Listed here are 6 point defects in crystals that contain zinc together with their maximum gap near the Fermi level and maximum atomic spin moment. The values come from vdW-DF-cx calculations run in SIESTA. All geometries had been relaxed with r2SCAN prior to the calculations reported here.

```
crystal,crystal structure,defect,max. gap near the Fermi level (eV),max. spin moment of an atom (μB)
Zn2CdSe3,P3m1,"Cd vacancy (site 1 of 2), cell of 47 atoms",1.0,0.006
MgZnO2,P3m1,"Zn vacancy (site 3 of 3), cell of 47 atoms",2.6,0.263
Mg2Zn5O7,R3m,"Cu-doped, cell of 42 atoms",0.5,0.539
ZnSiO3,R-3,"Fe-doped, cell of 40 atoms",0.8,1.684
ZnCd3Se4,P-43m,"V-doped, cell of 32 atoms",0.9,2.537
ZnS,P6_3mc,"V-doped, cell of 32 atoms",1.3,2.549
```

At 2.6 eV, the maximum gap near the Fermi level of the Zn vacancy in MgZnO2 is the largest in the set. At the other end is Cu-doped Mg2Zn5O7, with 0.5 eV. Knowing the maximum gap near the Fermi level of a crystal here says little about its maximum atomic spin moment.